### Results for point defects in crystals that contain oxygen: defect formation energy, maximum shift of a host atom, outward shift of the neighbours and maximum gap near the Fermi level

Calculated values of defect formation energy, maximum shift of a host atom, outward shift of the neighbours and maximum gap near the Fermi level follow for 7 point defects in crystals that contain oxygen. Method: HSE06. Program: unnamed code.

```
crystal,crystal structure,defect,defect formation energy (eV),max. shift of a host atom (Å),mean outward shift of neighbours (Å),max. gap near the Fermi level (eV)
Sr3GeO5,P-43m,"Ge vacancy, cell of 35 atoms",10.416,0.357,0.357,2.4
PbTiO3,P2_1/m,"Pb vacancy, cell of 29 atoms",4.209,0.792,0.202,2.2
CdSiSnO5,C2/c,"Cd vacancy, cell of 47 atoms",6.043,0.217,0.058,1.9
K2Ge2Pb2O7,P-3,"O vacancy (4-fold site), cell of 25 atoms",3.475,0.492,-0.058,2.8
Y3Sc2Al3O12,Ia-3d,"Sc-on-Y antisite, cell of 80 atoms",0.952,0.105,-0.064,6.0
CaHf2PbO6,Imm2,"Ca-on-Pb antisite, cell of 40 atoms",-4.400,0.170,-0.118,4.7
Lu2Si2O7,P4_12_12,"Si vacancy, cell of 43 atoms",13.490,1.428,-0.195,3.1
```

Sorting by outward shift of the neighbours roughly reverses the order by maximum gap near the Fermi level. A larger outward shift of the neighbours mostly means a smaller maximum gap near the Fermi level. The Ge vacancy in Sr3GeO5 and the Cd vacancy in CdSiSnO5 go against this. The Ge vacancy in Sr3GeO5 has the larger outward shift of the neighbours (0.357 Å against 0.058 Å), yet its maximum gap near the Fermi level is larger: 2.4 eV against 1.9 eV. The Ge vacancy in Sr3GeO5 has the largest outward shift of the neighbours in the table, at 0.357 Å. The Si vacancy in Lu2Si2O7 has the smallest, at −0.195 Å. The defect energies assume neutral defects. Atoms added or removed come from or go to the pure elements.